Comparing density, volume per atom and formation energy across crystals of space group P3m1 that contain selenium

For this part of the report we calculated the density, volume per atom and formation energy of 12 crystals of space group P3m1 that contain selenium using MACE-MPA-0 in MACE 0.3.16, and the results are collected in the table.

```
crystal	density (g/cm³)	volume per atom (Å³)	formation energy (eV/atom)
Cu2SeO	6.05	15.2	-0.249
HgCdSe2	6.37	30.7	-0.425
Zn5PbSe6	5.37	26.0	-0.650
FePb2TeSe2	7.85	26.6	-0.247
Cd4Te2SeS	5.22	32.4	-0.535
MgCdSeS	3.85	26.7	-0.976
Zn3Pb3SeS5	5.36	27.3	-0.528
CaZnTeSe	3.90	33.2	-1.104
Mg3SeS2	2.43	24.6	-1.357
CoNiSeS	6.67	14.2	-0.215
MgZn8CdSe10	4.87	24.7	-0.759
CdSiSeC	4.83	19.9	0.459
```

When we compare the density with the formation energy, we see that a higher density usually comes with a higher formation energy. One case that goes against this is HgCdSe2 compared with CdSiSeC. With a density of 6.37 g/cm³ against 4.83 g/cm³, HgCdSe2 has the higher density, but its formation energy of −0.425 eV/atom is lower than the 0.459 eV/atom of CdSiSeC. Of all the crystals in the table, CdSiSeC has the highest formation energy (0.459 eV/atom) and Mg3SeS2 the lowest (−1.357 eV/atom). The 3 crystals that contain magnesium have a mean formation energy of −1.031 eV/atom, compared with −0.388 eV/atom for the others.